This table holds calculated formation energy and minimum direct gap for 9 crystals of space group P1. The method is PBEsol, and the program is Quantum ESPRESSO. Unlike the other columns, the mean atomic mass is taken from the formula alone.

| crystal | mean atomic mass (u) | formation energy (eV/atom) | minimum direct gap (eV) |
|---|---|---|---|
| Mg4Si2GeSnN8 | 28.55 | -0.93 | 2.884 |
| Mg4Zr2SiGeN8 | 30.78 | -1.09 | 2.881 |
| La2YScBe4O10 | 33.76 | -3.16 | 4.271 |
| NaLiLa2Ti4O12 | 34.56 | -3.15 | 2.300 |
| ZrHf2Si3O12 | 40.25 | -3.07 | 4.739 |
| Nb2SbAsO8 | 42.54 | -2.09 | 2.026 |
| Cd4Si2GeSnN8 | 50.58 | -0.31 | 1.123 |
| Al2TeSe2 | 67.90 | -0.65 | 2.001 |
| AlGaIn2Te6 | 109.19 | -0.28 | 0.590 |

The formation energy ranges from -3.16 eV/atom for La2YScBe4O10 up to -0.28 eV/atom for AlGaIn2Te6. Crystals with a higher formation energy mostly have a smaller minimum direct gap.

Mg4Si2GeSnN8 and NaLiLa2Ti4O12 go against this. Mg4Si2GeSnN8 has the higher formation energy, -0.93 eV/atom to -3.15 eV/atom, while its minimum direct gap of 2.884 eV is larger than the 2.300 eV of NaLiLa2Ti4O12. La2YScBe4O10 (formation energy -3.16 eV/atom) and NaLiLa2Ti4O12 (formation energy -3.15 eV/atom) are nearly level in formation energy. In minimum direct gap they differ clearly, 4.271 eV against 2.300 eV. Mean formation energy: -2.87 eV/atom for the 4 crystals that contain oxygen, -0.65 eV/atom for all others.